## Screening results: density of states near the Fermi level, maximum atomic spin moment and work function for films that contain iridium

For this screening we calculated the density of states near the Fermi level, maximum atomic spin moment and work function of 9 films that contain iridium using PBEsol as implemented in VASP, and the results are collected in the table.

| crystal | crystal structure | film | DOS within 0.2 eV of the Fermi level (states/eV per atom) | max. spin moment of an atom (μB) | work function (eV) |
|---|---|---|---|---|---|
| Al2CoIr(110) | P4/mmm | 6.2 Å | 0.7 | 0.000 | 5.0 |
| Cs2IrCl6(111) | Fm-3m | 17.5 Å | 0.8 | 0.602 | 5.6 |
| Ti3Al3Cu3Ir(11-20) | – | 8 Å, Ti at the surface | 0.9 | 0.518 | 4.0 |
| AlCo2Ir(010) | Immm | 4.1 Å | 1.1 | 1.489 | 4.9 |
| Al2FeIr(110) | Heusler | 6.2 Å | 1.1 | 1.981 | 4.8 |
| V2PtIr(110) | – | 8 Å, Pt at the surface | 1.3 | 0.476 | 4.9 |
| FeCoIr(0001) | – | 12 Å, Ir at the surface | 1.3 | 2.004 | 5.3 |
| CoIr(001) | C2/m | 4.3 Å | 1.4 | 1.657 | 5.4 |
| CoAgIr(100) | Imm2 | 4.0 Å | 1.6 | 2.021 | 4.4 |

The density of states near the Fermi level does not follow the work function in any obvious way here.